Maximum shift of a host atom, outward shift of the neighbours and defect formation energy across point defects in crystals that contain tin

We calculate the maximum shift of a host atom, outward shift of the neighbours and defect formation energy of 8 point defects in crystals that contain tin with PET-OMat-S in UPET and collect the values in the table below.

```
crystal     crystal structure                                                       defect  max. shift of a host atom (Å)  mean outward shift of neighbours (Å)  defect formation energy (eV)
Sn3TeSe2                P-3m1                          Sn-on-Te antisite, cell of 24 atoms                            0.1                                 -0.12                         1.509
ZrSn2S6                     –   S vacancy (next to 2 Sn and 1 Zr), sheet, cell of 26 atoms                            0.5                                  0.14                         1.403
Si5Ge2SnC4               P3m1            Si-on-Ge antisite (3-fold site), cell of 36 atoms                            0.0                                 -0.04                        -0.289
Si3GeSn2C4                R3m            Sn-on-Si antisite (next to 3 C), cell of 30 atoms                            0.2                                  0.22                         0.378
Si7Ge7Sn2                  C2  Sn-on-Si antisite (next to 1 Ge and 3 Si), cell of 32 atoms                            0.2                                  0.18                         0.296
Sn3N4                   Fd-3m                                  N vacancy, cell of 27 atoms                            0.2                                  0.01                         1.248
Ge3Sn                     R3m  Sn-on-Ge antisite (next to 3 Ge and 1 Sn), cell of 28 atoms                            0.1                                  0.13                         0.015
Ti4AlMo2Sn               R-3m                          Al-on-Sn antisite, cell of 32 atoms                            0.1                                 -0.06                        -0.254
```

The outward shift of the neighbours ranges from -0.12 Å for the Sn-on-Te antisite in Sn3TeSe2 to 0.22 Å for the Sn-on-Si antisite in Si3GeSn2C4. Crystals with a larger outward shift of the neighbours mostly have a larger maximum shift of a host atom as well.

The Si-on-Ge antisite in Si5Ge2SnC4 and the Sn-on-Te antisite in Sn3TeSe2 go against this tendency: the Si-on-Ge antisite in Si5Ge2SnC4 has the larger outward shift of the neighbours (-0.04 Å against -0.12 Å), yet its maximum shift of a host atom is smaller (0.0 Å against 0.1 Å). A further counterexample comes from the Sn-on-Si antisite in Si3GeSn2C4 and the S vacancy in ZrSn2S6. The outward shift of the neighbours of the Sn-on-Si antisite in Si3GeSn2C4 (0.22 Å) exceeds that of the S vacancy in ZrSn2S6 (0.14 Å), yet the Sn-on-Si antisite in Si3GeSn2C4 has a maximum shift of a host atom of 0.2 Å, which is smaller than the 0.5 Å of the S vacancy in ZrSn2S6. The mean outward shift of the neighbours is 0.12 Å for the 4 crystals that contain germanium and -0.01 Å for all others.

All defects here are neutral. Their energies assume that atoms are exchanged with the pure elements.